Point defects in crystals that contain oxygen: maximum atomic spin moment and density of states near the Fermi level

This table holds maximum atomic spin moment and density of states near the Fermi level of 8 point defects in crystals that contain oxygen. Each value is a PBEsol result from CP2K. All crystals were relaxed with r2SCAN first.

```
crystal    crystal structure                        defect  max. spin moment of an atom (μB)  DOS within 0.4 eV of the Fermi level (states/eV per atom)
CaRuO3                  Pnma     S-doped, cell of 40 atoms                               0.0                                                       0.78
BaRu2O6                P-31m    Co-doped, cell of 27 atoms                               0.0                                                       0.64
IrO2                P4_2/mnm    Cr-doped, cell of 24 atoms                               2.6                                                       0.45
Sr2ZrRuO6               I4/m                       16.7% F                               0.8                                                       0.37
Rh2WO6              P4_2/mnm    Cr-doped, cell of 36 atoms                               2.2                                                       0.36
RuBi6O12                 R-3  Bi vacancy, cell of 37 atoms                               0.2                                                       0.26
Sr2HfCrO6              Fm-3m    Sb-doped, cell of 40 atoms                               2.4                                                       0.25
Ba2MnMoO6              Fm-3m                      12.5% Rb                               4.5                                                       0.18
```

Mostly, the density of states near the Fermi level is lower in crystals whose maximum atomic spin moment is larger. Against the trend, Cr-doped IrO2 has a larger maximum atomic spin moment than the Bi vacancy in RuBi6O12, 2.6 μB against 0.2 μB, and a density of states near the Fermi level that is higher, 0.45 states/eV per atom against 0.26 states/eV per atom. Mean maximum atomic spin moment: 0.2 μB for the 4 crystals that contain ruthenium, 2.9 μB for the others.